# Maximum gap near the Fermi level, maximum shift of a host atom and defect formation energy for a set of point defects in crystals that contain tellurium

This table gathers calculated values of maximum gap near the Fermi level, maximum shift of a host atom and defect formation energy for 17 point defects in crystals that contain tellurium. The calculations used r2SCAN+D3(BJ) and were run in VASP.

```
crystal      crystal structure                                                       defect  max. gap near the Fermi level (eV)  max. shift of a host atom (Å)  defect formation energy (eV)
Ga3InTe2S2                P3m1             S-on-Te antisite (site 1 of 2), cell of 32 atoms                                0.42                            0.1                          -0.8
Bi2Sb2Te5Se                 Pm  Bi-on-Sb antisite (next to 1 Se and 5 Te), cell of 30 atoms                                0.57                            0.1                          -0.3
WMoTeS3                   P3m1                           Mo-on-W antisite, cell of 24 atoms                                0.50                            0.0                          -0.3
Bi4Te3S3                   R3m             S-on-Te antisite (site 2 of 3), cell of 30 atoms                                0.67                            0.1                          -0.2
Bi2Sb2Te3S3                R3m             Te-on-S antisite (site 3 of 3), cell of 30 atoms                                0.48                            0.1                           0.3
Mo4TeSeS6                   Cm             Se-on-S antisite (site 4 of 6), cell of 24 atoms                                0.67                            0.0                           0.4
Mo4Te2Se3S3                 Pm            Te-on-Se antisite (site 3 of 3), cell of 24 atoms                                0.68                            0.1                           0.7
ScSb3Te4Se2                 Pm            Sb-on-Te antisite (site 1 of 4), cell of 30 atoms                                0.74                            0.2                           0.8
WMo3TeS7                  P3m1                             H interstitial, cell of 37 atoms                                0.43                            0.1                           0.9
Sb6Te8Se                    Cm            Se-on-Sb antisite (site 2 of 4), cell of 30 atoms                                0.25                            0.5                           1.0
BiSbTeSe2                  R3m                          Sb-on-Te antisite, cell of 35 atoms                                0.84                            0.1                           1.2
Sb6Te7Se2                 C2/m                   Sb vacancy (site 2 of 2), cell of 29 atoms                                0.31                            0.3                           1.5
Bi3SbTe4Se2                R3m                   Se vacancy (site 1 of 2), cell of 29 atoms                                0.30                            0.2                           1.8
BiSbTe2Se                 P2/m                                 Sb vacancy, cell of 29 atoms                                0.68                            0.2                           2.3
In2TeSe                   P3m1                   In vacancy (site 3 of 4), cell of 31 atoms                                0.50                            1.1                           2.3
Ga8Te2Se3S3                 P1                   Ga vacancy (site 5 of 8), cell of 31 atoms                                0.97                            1.2                           2.5
W2TeSe2S                  P3m1    Se-on-W antisite (next to 3 S and 3 Se), cell of 24 atoms                                0.39                            0.2                           5.1
```

Among these crystals, the Ga vacancy in Ga8Te2Se3S3 has the largest maximum gap near the Fermi level (0.97 eV) and the Se-on-Sb antisite in Sb6Te8Se the smallest (0.25 eV). The maximum gap near the Fermi level does not follow the maximum shift of a host atom in any obvious way here.

All defects are treated as neutral, with energies given for exchange of atoms with the pure elements.